## Computed values of volume per atom and effective hole mass for crystals of space group R3

For 14 crystals of space group R3, the volume per atom and effective hole mass were calculated with PBE using SIESTA. The results are collected in the following table.

```
crystal     volume per atom (Å³)  hole mass (mₑ)
NaLiNb2O6                 11.782           2.762
Sc2AlBiO6                 12.306           2.756
Li2ZrWO6                  11.100           2.232
LuSc2AlO6                 11.593           1.984
ZnCdSiGeO6                 9.914           1.913
ScAlGaInO6                11.082           1.780
Sc2AlGaO6                 10.708           1.657
KLiTa2O6                  12.747           1.621
MgTiCdSnO6                12.178           1.451
TiCd2SnO6                 13.058           1.273
KLiTa2S6                  21.643           1.083
LuAl2GaS6                 19.653           0.907
ScAl2GaS6                 18.970           0.850
Mg2Zn3CdO6                13.046           0.671
```

Of the crystals in the table, KLiTa2S6 has the largest volume per atom (21.643 Å³) and ZnCdSiGeO6 the smallest (9.914 Å³). On the whole, the effective hole mass is smaller where the volume per atom is larger, though the tendency is not strict. Sc2AlBiO6 and Sc2AlGaO6 run against this tendency. Sc2AlBiO6 has the larger volume per atom of the two (12.306 Å³ against 10.708 Å³), yet its effective hole mass is larger (2.756 mₑ against 1.657 mₑ). For the 3 entries that contain sulfur, the volume per atom averages 20.089 Å³. The remaining entries average 11.774 Å³.

With PBE, the calculated volumes are usually somewhat larger than measured, and the densities therefore somewhat smaller.